# Table of maximum shift of a host atom, outward shift of the neighbours and density of states near the Fermi level across point defects in crystals that contain nitrogen

Using PBE in VASP, we computed the maximum shift of a host atom, outward shift of the neighbours and density of states near the Fermi level of 15 point defects in crystals that contain nitrogen. The table summarizes what came out.

```
crystal,crystal structure,defect,max. shift of a host atom (Å),mean outward shift of neighbours (Å),DOS within 0.4 eV of the Fermi level (states/eV per atom)
Zr3Hf3CN5,Cm,"C-on-N antisite (site 5 of 5), cell of 36 atoms",0.022,-0.006,0.26
NbVN2,Pmma,"Nb-on-V antisite, cell of 32 atoms",0.044,0.043,0.34
TaNbN2,Pmma,"N vacancy (next to 2 Nb and 4 Ta), cell of 31 atoms",0.045,-0.010,0.27
ZrTi2N3,P-3m1,"Zr-on-Ti antisite, cell of 24 atoms",0.062,0.057,0.38
Zr2Hf2C3N,R3m,"C vacancy (next to 3 Hf and 3 Zr), cell of 31 atoms",0.073,0.070,0.22
Hf4C3N,Pm-3m,"C vacancy, cell of 31 atoms",0.086,0.083,0.20
Ti2CN,P4/mmm,"C vacancy, cell of 31 atoms",0.098,0.091,0.33
ZrHf3N4,Cmmm,"Hf vacancy (site 1 of 2), cell of 31 atoms",0.103,0.088,0.27
HfTiN2,P4/mmm,"Hf vacancy, cell of 31 atoms",0.112,0.024,0.38
Zr2HfN3,P-3m1,"Hf vacancy, cell of 35 atoms",0.117,0.116,0.28
VN,P6_3/mmc,"V vacancy (site 1 of 2), cell of 31 atoms",0.165,0.087,0.55
RuWN2,P3m1,"Ru vacancy, cell of 35 atoms",0.228,0.207,0.55
Al3In3P2N4,P3m1,"In-on-Al antisite (next to 3 N and 1 P), cell of 36 atoms",0.266,0.252,0.10
Al3PN2,P3m1,"P-on-Al antisite (next to 3 N), cell of 24 atoms",0.462,0.127,0.17
AlGaAsN,R3m,"Al vacancy, cell of 27 atoms",0.564,0.558,0.15
```

Of the crystals listed, the Al vacancy in AlGaAsN has the largest maximum shift of a host atom (0.564 Å) and the C-on-N antisite in Zr3Hf3CN5 has the smallest maximum shift of a host atom (0.022 Å). In most rows, a larger maximum shift of a host atom is paired with a larger outward shift of the neighbours. Treat this as a tendency, not a rule. The Hf vacancy in HfTiN2 and the C vacancy in Zr2Hf2C3N go against this tendency. The maximum shift of a host atom of the Hf vacancy in HfTiN2 (0.112 Å) is larger than that of the C vacancy in Zr2Hf2C3N (0.073 Å), yet its outward shift of the neighbours (0.024 Å) is smaller than the outward shift of the neighbours of the C vacancy in Zr2Hf2C3N (0.070 Å). The V vacancy in VN and the C vacancy in Ti2CN are a further exception. The maximum shift of a host atom is larger for the V vacancy in VN (0.165 Å) than for the C vacancy in Ti2CN (0.098 Å), but the outward shift of the neighbours does not follow, since 0.087 Å for the V vacancy in VN is smaller than 0.091 Å for the C vacancy in Ti2CN.